# Minimum direct gaps of crystals that contain tin

Using Quantum ESPRESSO, the minimum direct gaps were calculated at the PBE level for 8 crystals that contain tin, and the values are summarised in the following table. The geometries were taken from earlier relaxations performed with r2SCAN. It should be borne in mind that the mean atomic mass is determined by the formula and not by the calculations.

```
crystal        structure  minimum direct gap (eV)  mean atomic mass (u)
Sr2HfSnO6           C2/m                     4.29                 56.84
ZrSnPb2O6             Cm                     2.62                 72.03
SnO2            fluorite                     1.62                 50.24
HfSnO4            P4/nbm                     3.12                 60.20
SrCaSn2O6          Fm-3m                     1.58                 46.11
SrAl2SnO6            R32                     0.79                 35.63
Cs2SnI4BrCl         I4mm                     0.44                111.94
Sn6Pb2Te2Se5S         Pm                     0.93                113.05
```

Sr2HfSnO6 shows the largest minimum direct gap (4.29 eV) and Cs2SnI4BrCl the smallest (0.44 eV). No clear relationship between the minimum direct gap and the mean atomic mass is apparent in this table.